# A table of maximum atomic spin moment and volume per atom for crystals of three elements

Below are the maximum atomic spin moment and volume per atom of 8 crystals of three elements. Each value comes from an rSCAN calculation carried out in GPAW.

```
crystal     structure  max. spin moment of an atom (μB)  volume per atom (Å³)
NiRh2Sn       Heusler                             0.897                14.561
VNiSi    half-Heusler                             0.926                13.485
TiSnH6          Fm-3m                             1.298                12.943
MnRh2Sn       Heusler                             3.910                15.394
NiMoSi   half-Heusler                             1.325                14.430
InCoNi           P3m1                             1.872                14.619
NbMnRu2       Heusler                             3.690                14.742
Mn2SeS           P3m1                             4.395                24.147
```

The maximum atomic spin moment and the volume per atom largely go together: a larger maximum atomic spin moment usually comes with a larger volume per atom. Not every pair fits, however. Compared with NiRh2Sn, TiSnH6 has the larger maximum atomic spin moment, 1.298 μB against 0.897 μB, and still its volume per atom of 12.943 Å³ is smaller than the 14.561 Å³ of NiRh2Sn. If we separate the 3 crystals that contain manganese from the rest, their mean maximum atomic spin moment is 3.998 μB, compared with 1.264 μB for the rest. At 4.395 μB, the maximum atomic spin moment of Mn2SeS is the largest in the table. At the other end stands NiRh2Sn, whose maximum atomic spin moment of 0.897 μB is the smallest.